Crystals of the Cu3Au type: lattice parameter a and density

The table lists lattice parameter a and density for 11 crystals of the Cu3Au type, all calculated with PBE in VASP.

```
crystal,a (Å),density (g/cm³)
K3Ag,5.79,1.930
Ca3La,5.49,2.598
CaBi3,5.00,8.854
CaSn3,4.78,6.034
Zr3Ag,4.41,7.392
Hf3Ag,4.37,12.832
Ta3Ag,4.16,15.016
GaPt3,3.94,17.765
GaPd3,3.92,10.701
Ru3Mo,3.84,11.669
GaNi3,3.58,8.860
```

Looking down the lattice parameter a column, the values run from 3.58 Å for GaNi3 to 5.79 Å for K3Ag. Set side by side, lattice parameter a and density mostly run against each other, a larger lattice parameter a going with a lower density.

Compared with GaNi3, Ta3Ag has a larger lattice parameter a, 4.16 Å against 3.58 Å, and nevertheless a higher density, 15.016 g/cm³ against 8.860 g/cm³. Also off the trend are Hf3Ag and GaPd3. The lattice parameter a of Hf3Ag is larger (4.37 Å against 3.92 Å), while its density is higher than that of GaPd3 (12.832 g/cm³ against 10.701 g/cm³). The lattice parameter a of GaPt3 is 3.94 Å, close to the 3.92 Å of GaPd3, yet the density is 17.765 g/cm³ for one and 10.701 g/cm³ for the other.